**Summary of band gap, lattice parameter a and density for crystals of space group Pmm2 that contain arsenic**

For 17 crystals of space group Pmm2 that contain arsenic, the band gap, lattice parameter a and density were calculated in GPAW with r2SCAN, and the table collects the results.

| crystal | band gap (eV) | a (Å) | density (g/cm³) |
|---|---|---|---|
| TaWMo2As4 | 0.00 | 3.359 | 10.77 |
| Ga4BiAs3 | 0.00 | 4.125 | 5.94 |
| AlGaBiAs | 0.00 | 4.242 | 5.81 |
| GaIn3Sb3As | 0.00 | 4.471 | 5.59 |
| GaIn3Sb2As2 | 0.00 | 4.382 | 5.57 |
| GaIn3SbAs3 | 0.00 | 4.305 | 5.54 |
| AlIn7As8 | 0.35 | 4.275 | 5.38 |
| GaB5As6 | 0.56 | 3.473 | 5.27 |
| AlGaIn2As4 | 0.75 | 4.159 | 5.09 |
| GaInAsP | 0.73 | 4.071 | 4.98 |
| AlInSbAs | 0.60 | 4.301 | 4.91 |
| AlIn5As2P4 | 1.00 | 4.170 | 4.74 |
| Al3BSb2As2 | 0.23 | 4.009 | 4.30 |
| AlInAsP | 1.51 | 4.072 | 4.26 |
| Al5GaAs6 | 1.79 | 4.020 | 3.95 |
| Al3BAs2P2 | 0.98 | 3.748 | 3.25 |
| Al3AsP2 | 1.63 | 3.923 | 2.83 |

For density, the extremes were TaWMo2As4 at 10.77 g/cm³ and Al3AsP2 at 2.83 g/cm³. On the whole, the density fell as the band gap rose, though not in every case.

One exception was AlGaIn2As4: its band gap was larger than that of Al3BSb2As2 (0.75 eV against 0.23 eV), yet its density was higher (5.09 g/cm³ against 4.30 g/cm³). AlInAsP and Al3BAs2P2 likewise departed from the tendency. With 1.51 eV, AlInAsP had a larger band gap than Al3BAs2P2, which had 0.98 eV, but the density of AlInAsP (4.26 g/cm³) was higher than that of Al3BAs2P2 (3.25 g/cm³). For the crystals that contain aluminium, 10 in all, the mean density came to 4.45 g/cm³. The others averaged 6.24 g/cm³. Whether all of these crystals can be made was not settled by the calculations, and some are known only on paper.